# Crystals of three elements compared by minimum direct gaps

For 13 crystals of three elements, the minimum direct gaps were calculated with HSEsol using VASP 6.6.1, and the results are collected below. Each crystal structure had first been relaxed with PBE, and these calculations build on that. The column for the mean atomic mass is taken from the formula rather than from the calculations.

| crystal | mean atomic mass (u) | minimum direct gap (eV) |
|---|---|---|
| MgZnTe2 (Pmn2_1) | 86 | 2.34 |
| LaLuO3 (P3m1) | 72 | 5.80 |
| CdPdO2 (Pmna) | 63 | 2.23 |
| CuAgCl2 (P3m1) | 61 | 1.94 |
| Zn2SeS (P3m1) | 60 | 2.34 |
| K4Br3Cl (Pm-3m) | 54 | 5.53 |
| CaHfO3 (cubic perovskite) | 53 | 5.55 |
| HfTiO4 (P2_1/m) | 48 | 5.02 |
| VAlFe2 (Heusler) | 47 | 1.34 |
| MgSnN2 (P-4m2) | 43 | 1.80 |
| TiSiC2 (P6_3mc) | 25 | 1.64 |
| Al2CS (R3m) | 25 | 2.68 |
| YH3O3 (P6_3/m) | 20 | 5.34 |

The largest minimum direct gap belongs to LaLuO3, and the smallest to VAlFe2. The minimum direct gap and the mean atomic mass vary largely independently of each other across the table. On average, the minimum direct gap comes to 4.79 eV for the 5 crystals that contain oxygen and to 2.45 eV for the remaining ones.